## Defect formation energy and gap between filled and empty levels computed for point defects in crystals that contain tellurium

The following table gives calculated values of defect formation energy and gap between filled and empty levels for 12 point defects in crystals that contain tellurium. All calculations used r2SCAN and were run in GPAW.

| crystal | crystal structure | defect | defect formation energy (eV) | gap between filled and empty levels (eV) |
|---|---|---|---|---|
| SrHfSb2Te2 | P4mm | Te-on-Sb antisite, cell of 24 atoms | 0.0 | 0.000 |
| Ge6Te5Se | Cm | Ge-on-Te antisite (site 3 of 5), cell of 36 atoms | 1.6 | 0.000 |
| Sb4Te3Se3 | – | Sb vacancy (site 2 of 4), sheet, cell of 19 atoms | 1.8 | 0.000 |
| Cd5Te4S | R3m | Cd vacancy (site 4 of 5), cell of 29 atoms | 2.8 | 0.000 |
| Sn3TeSeS | P3m1 | Se interstitial, cell of 25 atoms | 1.9 | 0.137 |
| Ge2TeSe | Cm | Te-on-Se antisite (site 2 of 3), cell of 36 atoms | 0.3 | 0.378 |
| BaTe | CsCl type | Te interstitial, cell of 33 atoms | 4.8 | 0.716 |
| Cd2TeSe | C222 | Te-on-Se antisite (site 2 of 2), cell of 24 atoms | 0.4 | 1.039 |
| Ga4TeSeS2 | – | S vacancy (site 1 of 2), sheet, cell of 31 atoms | 3.6 | 1.124 |
| Zn3Te2Se | P3m1 | Se-on-Te antisite (site 1 of 2), cell of 24 atoms | -0.5 | 1.129 |
| CsRbTeSe4 | Cm | Te-on-Se antisite (site 1 of 2), cell of 28 atoms | 0.2 | 1.217 |
| MgCd4Te4Se | Cm | Kr interstitial, cell of 31 atoms | 2.8 | 1.243 |

The S vacancy in Ga4TeSeS2 and the Se-on-Te antisite in Zn3Te2Se have nearly the same gap between filled and empty levels, 1.124 eV and 1.129 eV, but clearly different defect formation energies: 3.6 eV and -0.5 eV. Knowing the gap between filled and empty levels of a crystal in this table says little about its defect formation energy. The defects carry no charge. Atoms added or removed are exchanged with the pure elements.